**Calculated lattice parameter a and Fermi velocity for crystals with the Heusler structure**

The table contains 20 crystals with the Heusler structure together with their lattice parameter a and Fermi velocity, which were calculated with PBEsol in the unnamed plane-wave code.

```
crystal	a (Å)	mean Fermi velocity (×10⁵ m/s)
AlGaNi2	5.7311	7.22
Al2CoIr	5.8382	3.47
LiAl2Ir	5.9928	7.79
Ti2AlRu	6.1975	2.32
TmInCu2	6.5246	1.22
ZrTiNi2	6.1507	3.14
AlFe2Sn	5.9197	2.67
VMn2Si	5.5999	2.45
LiAl2Rh	5.9806	8.20
MgScAg2	6.6550	5.28
LiSc2Ru	6.4561	4.02
TiCo2Ge	5.7655	2.57
MnPd2Ge	6.1191	5.69
Ac2ZnSn	7.8983	3.77
NiCu2Sb	6.0266	6.64
TiAl2Pt	6.1803	2.75
TiZnNi2	5.7887	3.54
MgNi2Sn	6.0927	6.57
Ni2AgGe	5.8825	5.64
ZnNi2Ge	5.7230	6.41
```

No clear relation between Fermi velocity and lattice parameter a could be seen in this table. The highest Fermi velocity in the table was found for LiAl2Rh, at 8.20 ×10⁵ m/s, while the lowest Fermi velocity was that of TmInCu2, at 1.22 ×10⁵ m/s.